Band gap and effective hole mass across a set of crystals that contain scandium

I ran HLE17 calculations in VASP for 6 crystals that contain scandium, and the table gives the resulting band gap and effective hole mass. Before these runs, the structures had already been relaxed with r2SCAN. Unlike the other columns, the mean atomic mass came from the formula alone.

| crystal | structure | mean atomic mass (u) | band gap (eV) | hole mass (mₑ) |
|---|---|---|---|---|
| YSc2In2N5 | R-3m | 48 | 1.191 | 0.5 |
| Sc2AlIn2N5 | R-3m | 42 | 1.811 | 0.7 |
| Sc2GaIn2N5 | R-3m | 46 | 1.854 | 0.7 |
| ScNbO4 | I4_1/a | 34 | 3.429 | 2.1 |
| YScNb2O8 | I-4 | 37 | 3.562 | 2.2 |
| ScAlSb2O6 | R3m | 41 | 3.957 | 1.8 |

The effective hole mass ranged from 0.5 mₑ for YSc2In2N5 up to 2.2 mₑ for YScNb2O8. There was a general tendency for a higher mean atomic mass to go with a smaller effective hole mass. One exception was YScNb2O8: its mean atomic mass was higher than that of ScNbO4 (37 u against 34 u), yet its effective hole mass was larger (2.2 mₑ against 2.1 mₑ). For the 3 crystals that contain indium, the effective hole mass averaged 0.6 mₑ, compared with 2.0 mₑ for the remaining ones.